The table lists the formation energy and mean nearest-neighbour distance of 15 crystals of space group P6_3/mmc that contain nitrogen, calculated with PBEsol in VASP. The column of mean atomic masses follows from the formulas and requires no calculation of the crystals.

```
crystal  mean atomic mass (u)  formation energy (eV/atom)  mean nearest-neighbour distance (Å)
PdCN2                      37                        0.39                               1.4797
GaCN2                      27                        0.07                               1.4841
ZnReN2                     70                        0.04                               2.1572
GaSiN2                     31                       −0.02                               1.7738
Re2N                      129                       −0.10                               2.1613
AlCN2                      17                       −0.32                               1.4674
CrWN2                      66                       −0.59                               2.0858
AlWN2                      60                       −0.70                               2.0655
YTi2N                      50                       −0.87                               2.3294
TiMo3N4                    49                       −0.92                               2.1438
Nb4AlN3                    55                       −1.02                               2.2462
Zr2InN                     78                       −1.24                               2.4661
LaN                        76                       −1.36                               2.4602
YN                         51                       −1.76                               2.3024
ScN                        29                       −1.95                               2.1344
```

Among the listed crystals, the formation energy is highest for PdCN2 (0.39 eV/atom) and lowest for ScN (−1.95 eV/atom). A higher formation energy is mostly accompanied by a smaller mean nearest-neighbour distance in this table. Although the formation energy of YTi2N (−0.87 eV/atom) is higher than that of ScN (−1.95 eV/atom), the mean nearest-neighbour distance of YTi2N (2.3294 Å) is larger than that of ScN (2.1344 Å). For ScN −1.95 eV/atom, YN −1.76 eV/atom, LaN −1.36 eV/atom, the formation energy grows with each step down the group of the exchanged element.